**Computed work function and density of states near the Fermi level of selected films with (010) faces**

I calculated the work function and density of states near the Fermi level for 9 films with (010) faces with LDA, using GPAW, and list the results below. I took the structures from an earlier relaxation at the PBE level.

```
crystal,crystal structure,film,work function (eV),DOS within 0.2 eV of the Fermi level (states/eV per atom)
Ca2ZnSn(010),Amm2,8.7 Å,3.3,0.690
HfSi(010),Pnma,7.6 Å,3.9,0.491
Cu3AuSn4(010),C2/m,4.3 Å,4.6,0.394
Ni2SiGe(010),–,"12 Å, Ge at the surface",4.7,0.510
TaNi4Si2Ge(010),–,"12 Å, Ta at the surface",4.7,0.624
Nb2Se3(010),P2_1/m,3.4 Å,4.9,1.091
CoCuSi2(010),Pmn2_1,5.2 Å,4.9,0.742
TaNbAsP(010),Imm2,6.8 Å,4.9,0.653
Si4GeC(010),Cm,5.4 Å,5.1,0.264
```

In this set, knowing the density of states near the Fermi level of a crystal tells little about its work function. The density of states near the Fermi level is highest for Nb2Se3(010) and lowest for Si4GeC(010). The 3 crystals that contain germanium have a mean density of states near the Fermi level of 0.466 states/eV per atom, against 0.677 states/eV per atom for the others.